## Distance to the site's neighbours, maximum gap near the Fermi level and maximum atomic spin moment calculated for point defects in crystals that contain tin

For 7 point defects in crystals that contain tin we calculated the distance to the site's neighbours, maximum gap near the Fermi level and maximum atomic spin moment with r2SCAN+D3(BJ), using the unnamed plane-wave code. The results are collected in the table below.

```
crystal,crystal structure,defect,mean distance to neighbours (Å),max. gap near the Fermi level (eV),max. spin moment of an atom (μB)
Cd2SnO4,Pbam,"Ag-doped, cell of 28 atoms",2.37,0.53,0.424
Pt2Sn3S10,C2/m,"As-doped, cell of 45 atoms",2.65,0.88,0.328
SnS2,Fd-3m,"Ir-doped, cell of 24 atoms",2.37,1.16,0.351
SnF4,I4/mmm,"Al-doped, cell of 25 atoms",1.82,4.40,0.258
MgSnO2,Cm,"F-doped, cell of 32 atoms",2.32,1.10,0.026
SnSeS,P2/m,"P-doped, cell of 24 atoms",2.58,0.60,0.366
SnO2,rutile,12.5% Na,2.23,1.19,0.514
```

The largest distance to the site's neighbours in the table is that of As-doped Pt2Sn3S10 (2.65 Å), and the smallest is that of Al-doped SnF4 (1.82 Å). Broadly speaking, the maximum gap near the Fermi level and the distance to the site's neighbours move in opposite directions: where the former is larger, the latter is usually smaller. The comparison of As-doped Pt2Sn3S10 with Ag-doped Cd2SnO4 runs counter to this trend. Although As-doped Pt2Sn3S10 has the larger maximum gap near the Fermi level of the two (0.88 eV against 0.53 eV), its distance to the site's neighbours is larger (2.65 Å against 2.37 Å). Separating the table into the 3 crystals that contain sulfur and the others gives mean distances to the site's neighbours of 2.53 Å and 2.19 Å respectively.